What follows are calculated mean nearest-neighbour distance and band gap for 7 crystals that contain sodium. I did the calculations in GPAW at the PBEsol level. Unlike the other columns, the mean atomic mass needs no calculation. The formula determines it.

| crystal | structure | mean atomic mass (u) | mean nearest-neighbour distance (Å) | band gap (eV) |
|---|---|---|---|---|
| NaNbO3 | R3m | 32.8 | 2.0040 | 2.4 |
| NaTiS2 | R-3m | 33.7 | 2.5397 | 0.0 |
| Na3AlP2 | Ibam | 26.3 | 2.6318 | 1.4 |
| Na6AsN | P-6m2 | 28.4 | 2.6521 | 0.0 |
| Na2CdCl4 | Pbam | 42.9 | 2.6583 | 3.7 |
| Na2Te | P6_3/mmc | 57.9 | 3.1532 | 1.0 |
| Na3In | I4/mmm | 45.9 | 3.4097 | 0.0 |

The spread in mean nearest-neighbour distance is set by Na3In, at 3.4097 Å, and NaNbO3, at 2.0040 Å. Where the mean atomic mass is higher, the mean nearest-neighbour distance is mostly larger as well. I'd point out NaNbO3 and Na3AlP2 as a counterexample. NaNbO3 has a mean atomic mass of 32.8 u and Na3AlP2 one of 26.3 u, while their mean nearest-neighbour distances are 2.0040 Å and 2.6318 Å, so the mean nearest-neighbour distance of NaNbO3 is smaller.